Ionisation energy and minimum direct gap of films with (100) faces

The table below lists the ionisation energy and minimum direct gap of 18 films with (100) faces. All values were calculated with PBEsol+D3(BJ) in GPAW. Before these calculations, the crystal structures had been relaxed with r2SCAN.

```
crystal,crystal structure,film,ionisation energy (eV),minimum direct gap (eV)
Al2O3(100),C2/m,11.5 Å,6.9,4.596
CsBaI3(100),Pnma,9.1 Å,6.0,3.652
Ga2AsN(100),Pmn2_1,3.6 Å,5.5,2.212
GeO2(100),rutile,8.9 Å,8.2,2.139
SnSiO4(100),P-42_1m,9.1 Å,7.3,2.043
Ga5As4P(100),Imm2,4.0 Å,5.3,1.729
Ga2SeS(100),Pmn2_1,9.3 Å,5.2,1.456
Al4GaP5(100),Imm2,7.8 Å,5.7,1.399
AlGaInN3(100),P2_1,9.8 Å,5.4,1.339
In3As2P(100),I-4m2,8.5 Å,5.0,0.908
Cd2TeSe(100),P4/nmm,8.3 Å,4.9,0.907
B2Te5(100),I4/m,7.6 Å,4.7,0.873
Ge2Sn(100),C2/m,"6.3 Å, H-capped",4.5,0.871
Ga5As3P2(100),Imm2,5.9 Å,5.2,0.559
Ga3Sb2As(100),I-4m2,8.5 Å,4.5,0.512
Ga2InSb3(100),I-4m2,8.8 Å,4.5,0.496
Al3As2P(100),I-4m2,6.0 Å,5.3,0.479
Si5C(100),I-4m2,"5.4 Å, H-capped",4.1,0.269
```

The highest ionisation energy in the table is found for GeO2(100) (8.2 eV), and the lowest ionisation energy for Si5C(100) (4.1 eV). It can be seen that ionisation energy and minimum direct gap mostly rise together: the crystals with a higher ionisation energy usually have a larger minimum direct gap. An exception to this tendency is formed by Al3As2P(100) and B2Te5(100). The ionisation energy of Al3As2P(100) is higher (5.3 eV against 4.7 eV), yet its minimum direct gap (0.479 eV) is smaller than that of B2Te5(100) (0.873 eV). The 3 crystals that contain oxygen have a mean ionisation energy of 7.5 eV. For the others, a mean of 5.1 eV is found.